# Comparing crystals of space group P-43m by elastic constant C12, Debye temperature and volume per atom

Here we look at 15 crystals of space group P-43m. For each one, the table gives the elastic constant C12, Debye temperature and volume per atom as calculated with PET-MAD-S 1.6 using UPET.

```
crystal   C12 (GPa)  elastic Debye temperature (K)  volume per atom (Å³)
Rb4SnS4        6.70                          192.9                 34.06
Y4P2Se3       32.39                          134.2                 32.01
Hg4SeS3       47.47                          143.9                 27.04
In4AsP3       50.52                          267.1                 26.38
Mg3ZnSe4      42.78                          263.5                 25.41
InB3Sb4       55.16                          323.0                 21.91
NbCu3S4       13.15                          306.4                 20.78
Cu4SnP4       78.27                          249.7                 18.19
InB3As4       67.55                          444.4                 17.10
Ti4GeC3      113.13                          302.1                 15.23
InB3P4        90.71                          604.0                 14.89
GaB3P4        83.51                          782.7                 13.60
LiBF4         29.02                          444.4                  9.78
InB3N4       198.84                          830.3                  8.05
SiC7         156.79                         1763.2                  6.87
```

One trend stands out: when the Debye temperature is higher, the volume per atom is in most cases smaller. Looking closely, In4AsP3 and Cu4SnP4 do not fit the pattern. The Debye temperature is 267.1 K for In4AsP3 and 249.7 K for Cu4SnP4, while the volume per atom is 26.38 Å³ for In4AsP3 and 18.19 Å³ for Cu4SnP4, so the volume per atom of In4AsP3 is larger. Likewise, comparing InB3Sb4 and Ti4GeC3 shows that the tendency does not always hold. The Debye temperature is higher for InB3Sb4 (323.0 K) than for Ti4GeC3 (302.1 K), but the volume per atom is larger for InB3Sb4 (21.91 Å³) than for Ti4GeC3 (15.23 Å³). On average, the Debye temperature is 180.5 K for the 3 crystals that contain selenium and 542.5 K for the remaining ones.